Each row is one of 7 nitrogen vacancies. The columns give maximum shift of a host atom and outward shift of the neighbours. Every value was calculated with PET-MAD-S 1.6, using UPET 0.3.1.

```
crystal  crystal structure                                               defect  max. shift of a host atom (Å)  mean outward shift of neighbours (Å)
Al4PN3                Amm2            N vacancy (site 1 of 2), cell of 31 atoms                          0.204                                  0.11
Ti2CN                 R-3m                          N vacancy, cell of 31 atoms                          0.059                                  0.05
AlIn7N8                 Cm            N vacancy (site 1 of 6), cell of 31 atoms                          0.435                                  0.01
Ti4NbN5               C2/m  N vacancy (next to 2 Nb and 4 Ti), cell of 29 atoms                          0.056                                  0.01
Ta4N5                 I4/m            N vacancy (5-fold site), cell of 35 atoms                          0.127                                 −0.02
Hf3NbN4              Pm-3m  N vacancy (next to 4 Hf and 2 Nb), cell of 31 atoms                          0.077                                 −0.03
Ti3InN4              Pm-3m  N vacancy (next to 2 In and 4 Ti), cell of 31 atoms                          0.373                                 −0.04
```

No clear trend links the outward shift of the neighbours to the maximum shift of a host atom here. The outward shift of the neighbours spans from −0.04 Å for the N vacancy in Ti3InN4 to 0.11 Å for the N vacancy in Al4PN3.